Listed: density and maximum zone-centre phonon frequency without LO shift of 11 crystals of space group R3m. All values were calculated with PBEsol in Quantum ESPRESSO.

```
crystal      density (g/cm³)  max. phonon at Γ, no LO shift (cm⁻¹)
Al5As4P                3.454                                 433.9
RbBrO3                 3.996                                 772.9
Al4Sb3As               4.133                                 353.6
Li2ZnCdP2              4.189                                 392.4
CsPbCl3                4.198                                 138.0
NaAgBrCl               4.488                                 167.6
ZnInPS                 4.497                                 344.2
InAlSb2                5.047                                 307.6
MgCd4Te3Se2            5.340                                 296.2
AlInCdO4               6.185                                 671.9
Mg2AuN                 7.598                                 515.4
```

No clear relation between the maximum zone-centre phonon frequency without LO shift and the density is seen in this table. Averaged over the 3 crystals that contain phosphorus, the density is 4.047 g/cm³. Over the remaining crystals it is 5.123 g/cm³.